Calculated shear modulus, band gap and lattice parameter b of crystals of space group Immm that contain nitrogen

Below are 8 crystals of space group Immm that contain nitrogen, each with its shear modulus, band gap and lattice parameter b as calculated with PBEsol in VASP.

| crystal | shear modulus (GPa) | band gap (eV) | b (Å) |
|---|---|---|---|
| YGa2N3 | 79.7 | 0.93 | 4.66 |
| AlIn2N3 | 119.2 | 0.90 | 4.52 |
| Y2AlN3 | 101.9 | 0.56 | 4.78 |
| Y2ScN3 | 134.4 | 0.00 | 4.75 |
| YSc2N3 | 146.8 | 0.00 | 4.63 |
| ZrNb2CN2 | 153.8 | 0.00 | 4.50 |
| Zr2Hf3N5 | 166.1 | 0.00 | 4.51 |
| Hf3BN2 | 179.3 | 0.00 | 4.57 |

Ranking the crystals by band gap and by shear modulus gives broadly opposite orders, with a larger band gap usually meaning a lower shear modulus. The tendency does not hold between AlIn2N3 and Y2AlN3: the band gap is 0.90 eV for AlIn2N3 and 0.56 eV for Y2AlN3, but the shear modulus is 119.2 GPa for AlIn2N3 and 101.9 GPa for Y2AlN3, so AlIn2N3 has the higher shear modulus. For the 4 crystals that contain yttrium, the mean shear modulus comes to 115.7 GPa. The remaining crystals average 154.6 GPa.

The band gaps from PBEsol tend to be smaller than the measured gaps.